### Crystals of 5 elements compared by volume per atom and formation energy

We ran PBE calculations in VASP for 11 crystals of 5 elements, and the table gives their volume per atom and formation energy. The mean atomic mass is not a result of the calculations. It follows directly from the formula.

| crystal | volume per atom (Å³) | mean atomic mass (u) | formation energy (eV/atom) |
|---|---|---|---|
| Ba2SrHf4SnO12 (I4/mmm) | 14.5 | 69.35 | −3.16 |
| SrHfTiPbO6 (I-4) | 13.2 | 61.72 | −2.86 |
| KNaTaNbO6 (Pmmm) | 12.8 | 43.19 | −2.60 |
| Ba2SrZrSn2O9 (P3m1) | 14.6 | 55.66 | −2.56 |
| CaMgWMoO8 (I-4) | 12.4 | 39.35 | −2.43 |
| ZrHfTiCN2 (Amm2) | 11.5 | 59.60 | −1.48 |
| Na2BiSbSeS3 (Pmm2) | 24.2 | 68.98 | −0.65 |
| Al2Ga2AsP2N (Cm) | 18.5 | 43.04 | −0.49 |
| CsKNClO8 (I-4m2) | 17.6 | 29.12 | −0.41 |
| Al2Ga3Sb2As2P (Cm) | 25.4 | 68.75 | −0.29 |
| AlGa4Sb2As2P (Cm) | 25.4 | 73.02 | −0.28 |

In most pairs, the crystal with the larger volume per atom also has the higher formation energy. The tendency does not hold for Ba2SrHf4SnO12 and ZrHfTiCN2. The volume per atom of Ba2SrHf4SnO12 is larger, at 14.5 Å³ against 11.5 Å³, but its formation energy is lower: −3.16 eV/atom against −1.48 eV/atom. We find a further exception in SrHfTiPbO6 and CaMgWMoO8. Here SrHfTiPbO6 has the larger volume per atom, 13.2 Å³ versus 12.4 Å³, while its formation energy of −2.86 eV/atom is lower than the value of −2.43 eV/atom for CaMgWMoO8.